The following table contains calculated values of the formation energies for 8 crystals of space group Pmn2_1. The calculations were carried out in CP2K with PBE. Unlike the other columns, the mean atomic mass was not calculated but derived from the formula.

```
crystal    mean atomic mass (u)  formation energy (eV/atom)
CoCuSn2                   89.97                      0.1813
NiRu5                     94.01                      0.0688
CoCuGe2                   66.93                     -0.0078
CoCuSi2                   44.66                     -0.1568
VCo2NiSi2                 47.28                     -0.4502
TiMoSi2                   50.00                     -0.4960
ScVSi2                    38.02                     -0.5967
VMo2N3                    47.48                     -0.6266
```

The formation energy ranges from -0.6266 eV/atom for VMo2N3 to 0.1813 eV/atom for CoCuSn2. A higher mean atomic mass tends to go with a higher formation energy in this table. This does not hold for TiMoSi2 and CoCuSi2. The mean atomic mass of TiMoSi2 is higher (50.00 u against 44.66 u), but its formation energy is lower (-0.4960 eV/atom against -0.1568 eV/atom). Along CoCuSi2 -0.1568 eV/atom, CoCuGe2 -0.0078 eV/atom, CoCuSn2 0.1813 eV/atom, where only one element moves down its group, each step is accompanied by a rise in the formation energy.